## Point defects in crystals that contain niobium: change in volume per atom and density of states near the Fermi level

All 12 point defects in crystals that contain niobium in the table were run with PBE in the unnamed plane-wave code, and the columns give change in volume per atom and density of states near the Fermi level.

| crystal | crystal structure | defect | change in volume (%) | DOS within 0.4 eV of the Fermi level (states/eV per atom) |
|---|---|---|---|---|
| Ti3NbSi8 | Cm | Hf-doped, cell of 24 atoms | 1.9 | 0.355 |
| Zr2Hf2NbN5 | R3m | 16.7% Ti | -1.3 | 0.357 |
| Ta2Nb3N5 | P-6m2 | 6.67% O | 0.1 | 0.096 |
| Ba2ZrNbO6 | P4/mmm | F-doped, cell of 40 atoms | 0.7 | 0.237 |
| Nb5C2N3 | Cm | Hf-doped, cell of 30 atoms | 0.8 | 0.485 |
| TiNb4N5 | I4/mmm | Ta-doped, cell of 50 atoms | 0.0 | 0.458 |
| Ti2NbAlC2 | P3m1 | W-doped, cell of 48 atoms | -0.5 | 0.330 |
| TiNb3N4 | P-6m2 | Hf-doped, cell of 32 atoms | 1.3 | 0.357 |
| Hf5NbCN5 | P3m1 | Zr-doped, cell of 36 atoms | 0.2 | 0.301 |
| NbN | WC type | C-doped, −0.5% biaxial strain in the (0001) plane, cell of 54 atoms | 0.0 | 0.164 |
| TaNbCN | Pmm2 | Ge-doped, cell of 32 atoms | 3.8 | 0.549 |
| Ta2NbN3 | P-6 | 25% Bi | 5.4 | 0.251 |

In this table, change in volume per atom and density of states near the Fermi level don't appear to be related in any clear way. Splitting the table, the 4 crystals that contain carbon average 0.416 states/eV per atom in density of states near the Fermi level, and the others 0.284 states/eV per atom.